# Computed values of birefringence, electronic permittivity and band gap for crystals that contain hydrogen

For 6 crystals that contain hydrogen, the birefringence, electronic permittivity and band gap were obtained from LDA calculations carried out with Quantum ESPRESSO 7.5, and the results are collected in the following table. Before the calculations, the structures were relaxed with PBE+D3(BJ).

| crystal | birefringence, extraordinary less ordinary index | electronic relative permittivity | band gap (eV) |
|---|---|---|---|
| LiHO (P4/nmm) | -0.0465 | 2.4 | 4.142 |
| SrHBr (P4/nmm) | 0.0145 | 4.1 | 3.445 |
| SrHCl (P4/nmm) | 0.0003 | 3.7 | 3.701 |
| SrHI (P4/nmm) | 0.0261 | 4.7 | 2.829 |
| CaH2O2 (P-3m1) | -0.0731 | 2.8 | 4.052 |
| CdH2O2 (P-3m1) | -0.2266 | 3.7 | 1.458 |

The extremes of the birefringence in this set are SrHI, at 0.0261, and CdH2O2, at -0.2266, the former being the highest and the latter the lowest. A higher birefringence is usually accompanied by a higher electronic permittivity in this table. Not every crystal fits. LiHO has a higher birefringence than CdH2O2 (-0.0465 against -0.2266), but a lower electronic permittivity (2.4 against 3.7). Descending one group of the periodic table, as in SrHCl 0.0003, SrHBr 0.0145, SrHI 0.0261, the birefringence rises steadily. A mean birefringence of -0.1154 is found for the 3 entries that contain oxygen, against 0.0136 for the rest of the table. The band gaps from LDA generally fall short of those found by measurement.